Computed maximum atomic spin moment, density, formation energy and mean nearest-neighbour distance of crystals of space group P4/mmm that contain oxygen

We calculate the maximum atomic spin moment, density, formation energy and mean nearest-neighbour distance of 7 crystals of space group P4/mmm that contain oxygen with WC, using SIESTA 5.4.2, and collect the results in the table below.

```
crystal    max. spin moment of an atom (μB)  density (g/cm³)  formation energy (eV/atom)  mean nearest-neighbour distance (Å)
TiMnPb2O6                               2.7             8.69                      -2.026                                2.078
TiCrPb2O6                               1.9             8.64                      -2.091                                2.088
Sr2TaFeO6                               3.3             6.83                      -2.900                                2.095
Ba2CoNiO5                               2.4             6.67                      -1.942                                2.071
Ba2MnCoO5                               3.2             6.52                      -2.198                                2.093
Sr2CoNiO5                               2.2             5.78                      -2.017                                2.012
Sr2MnCoO5                               2.9             5.64                      -2.274                                2.039
```

Among the crystals, Ba2CoNiO5 reaches the highest formation energy with -1.942 eV/atom, while Sr2TaFeO6 shows the lowest formation energy with -2.900 eV/atom. In most cases a higher formation energy comes with a smaller maximum atomic spin moment. A comparison of Ba2CoNiO5 and TiCrPb2O6 runs against this tendency. Ba2CoNiO5 has the higher formation energy of the two (-1.942 eV/atom against -2.091 eV/atom), while its maximum atomic spin moment (2.4 μB) is larger than that of TiCrPb2O6 (1.9 μB). For the 3 crystals that contain strontium, the mean formation energy is -2.397 eV/atom, compared with -2.064 eV/atom for the rest.